Calculated elastic constant C33, elastic constant C11, formation energy and net spin moment per atom of crystals of four elements

The table reports elastic constant C33, elastic constant C11, formation energy and net spin moment per atom for 6 crystals of four elements. These values were not measured but calculated, with PBE in the unnamed plane-wave code.

```
crystal	C33 (GPa)	C11 (GPa)	formation energy (eV/atom)	net moment per atom (μB)
GdPdRuSi2 (I-4m2)	238.88	233.98	-0.8988	1.42
VCr2AlO6 (R3)	333.99	364.08	-2.2354	0.80
Ba2MnHgS4 (P4/mmm)	48.05	57.63	-1.2197	0.53
Sr2ZrRuO6 (P4/mmm)	314.79	309.28	-2.4848	0.20
HfCoNiSi2 (I-4m2)	300.51	263.90	-0.7342	0.15
Ba2MoGeO6 (P4/mmm)	137.11	264.29	-2.2230	0.09
```

The highest elastic constant C33 in the table is found for VCr2AlO6 (333.99 GPa), and the lowest elastic constant C33 for Ba2MnHgS4 (48.05 GPa). Crystals with a higher elastic constant C33 tend to have a higher elastic constant C11 as well. An exception to this tendency is provided by GdPdRuSi2 and Ba2MoGeO6: GdPdRuSi2 has the higher elastic constant C33 of the two (238.88 GPa against 137.11 GPa), yet its elastic constant C11 (233.98 GPa) is lower than that of Ba2MoGeO6 (264.29 GPa).